### Fermi velocity and density of states near the Fermi level of crystals of space group R-3m

The table below holds 6 crystals of space group R-3m. Its columns give the Fermi velocity and density of states near the Fermi level. The values come from calculations with PBE in CP2K 2026.2. The atomic positions and cells had already been relaxed with PBEsol. Unlike the other columns, the mean atomic mass is not computed. It is taken from the formula.

| crystal | mean Fermi velocity (×10⁵ m/s) | mean atomic mass (u) | DOS within 0.2 eV of the Fermi level (states/eV per atom) |
|---|---|---|---|
| Lu2BiSb | 7.730 | 170.2 | 0.2 |
| Mo2N | 4.209 | 68.6 | 0.6 |
| LaNi2Si | 4.256 | 71.1 | 0.7 |
| TiNbC2 | 6.234 | 41.2 | 0.3 |
| TiVC2 | 4.153 | 30.7 | 0.4 |
| TiTaC2 | 6.860 | 63.2 | 0.3 |

LaNi2Si has the highest density of states near the Fermi level here, 0.7 states/eV per atom. Lu2BiSb has the lowest, 0.2 states/eV per atom. Look at the density of states near the Fermi level and the Fermi velocity side by side. Where the density of states near the Fermi level is higher, the Fermi velocity is mostly lower. An exception appears with LaNi2Si and TiVC2. Of the two, LaNi2Si has the higher density of states near the Fermi level: 0.7 states/eV per atom versus 0.4 states/eV per atom. Its Fermi velocity, however, is higher: 4.256 ×10⁵ m/s versus 4.153 ×10⁵ m/s.